This table records the calculated defect formation energy and gap between filled and empty levels for 13 point defects in crystals that contain selenium. All calculations were done with PBEsol in VASP.

```
crystal,crystal structure,defect,defect formation energy (eV),gap between filled and empty levels (eV)
GaCuSe2,I-42d,"Ga-on-Cu antisite, cell of 32 atoms",1.54,0.000
GeSe,R3m,"Cu interstitial, cell of 33 atoms",1.36,0.000
SnSeS,I4_1md,"H interstitial, cell of 25 atoms",0.21,0.000
Ta4SeS3N4,I4mm,"S vacancy (next to 4 N, 2 S, 2 Se and 5 Ta), cell of 23 atoms",1.34,0.000
Sn2SeS3,Imm2,"S vacancy (site 1 of 3), cell of 23 atoms",1.84,0.000
Bi4P2Te5Se,P3m1,"Bi vacancy (site 1 of 4), cell of 35 atoms",1.54,0.000
MoSeS,–,"Mo-on-Se antisite, sheet, cell of 36 atoms",5.14,0.208
Ge2SeS,Cm,"S-on-Se antisite, cell of 36 atoms",-0.05,0.263
Zn5TeSeS3,Imm2,"Zn vacancy (site 2 of 5), cell of 29 atoms",1.98,0.275
Zn6TeSeS4,P3m1,"S vacancy (site 1 of 4), cell of 35 atoms",3.81,0.332
Cd5Te3Se2,Cm,"Se-on-Te antisite (site 2 of 3), cell of 30 atoms",-0.34,0.412
ZnSe2,Pa-3,"Se vacancy, cell of 23 atoms",0.39,0.740
BeSe,wurtzite,"Be interstitial, −3% biaxial strain in the (0001) plane, cell of 37 atoms",5.79,1.495
```

The highest defect formation energy in the table was found for the Be interstitial in BeSe (5.79 eV), the lowest defect formation energy for the Se-on-Te antisite in Cd5Te3Se2 (-0.34 eV). The defect formation energy did not follow the gap between filled and empty levels in any clear way across these crystals.